For this table we calculated the maximum atomic spin moment and density of states near the Fermi level of 7 films that contain cobalt, using revPBE as implemented in GPAW 26.7.0. Before these calculations, the crystal structures had been relaxed with PBEsol.

| crystal | crystal structure | film | max. spin moment of an atom (μB) | DOS within 0.2 eV of the Fermi level (states/eV per atom) |
|---|---|---|---|---|
| Fe2Co5(100) | C2/m | 4.1 Å | 2.8 | 0.936 |
| CoCu3(111) | Cu3Au type | 4.1 Å | 1.6 | 1.030 |
| Fe3CoB4(001) | – | 8 Å, Co at the surface | 1.8 | 0.677 |
| CoPt(110) | P4/mmm | 3.8 Å | 2.0 | 1.397 |
| FeCo3(11-20) | P-6m2 | 3.7 Å | 2.8 | 1.135 |
| Fe4Co(100) | – | 11 Å, Fe at the surface | 2.7 | 0.754 |
| Co3Cu(100) | I4/mmm | 3.5 Å | 1.8 | 1.194 |

The density of states near the Fermi level does not follow the maximum atomic spin moment in any obvious pattern within this set. The 4 crystals that contain iron have a mean maximum atomic spin moment of 2.5 μB. The others average 1.8 μB.